**A table of crystals that contain yttrium with their density of states near the Fermi level, Fermi velocity, bulk modulus and Young's modulus**

The following table collects the density of states near the Fermi level, Fermi velocity, bulk modulus and Young's modulus for 7 crystals that contain yttrium. Every entry comes from a calculation with PBE in the unnamed plane-wave code.

| crystal | DOS within 0.2 eV of the Fermi level (states/eV per atom) | mean Fermi velocity (×10⁵ m/s) | bulk modulus (GPa) | Young's modulus (GPa) |
|---|---|---|---|---|
| YHg (CsCl type) | 1.069 | 3.533 | 65.4 | 68.99 |
| YZn (CsCl type) | 1.143 | 3.004 | 60.3 | 83.98 |
| YSe (rock salt) | 0.522 | 8.101 | 78.9 | 79.95 |
| YAl3 (Cu3Au type) | 0.337 | 7.340 | 75.9 | 141.93 |
| Y2ZnPt (P4/mmm) | 0.598 | 4.557 | 78.6 | 94.47 |
| YHF (half-Heusler) | 0.426 | 4.275 | 89.0 | 94.88 |
| YMg (CsCl type) | 1.283 | 3.072 | 41.4 | 52.03 |

If we sort by bulk modulus, YHF comes out on top with 89.0 GPa and YMg ends up last with 41.4 GPa. In most rows, the density of states near the Fermi level is lower when the bulk modulus is higher. This is a tendency rather than a strict rule. Compare YSe and YAl3. YSe has the higher bulk modulus, 78.9 GPa against 75.9 GPa. But its density of states near the Fermi level, 0.522 states/eV per atom, is higher than the 0.337 states/eV per atom of YAl3.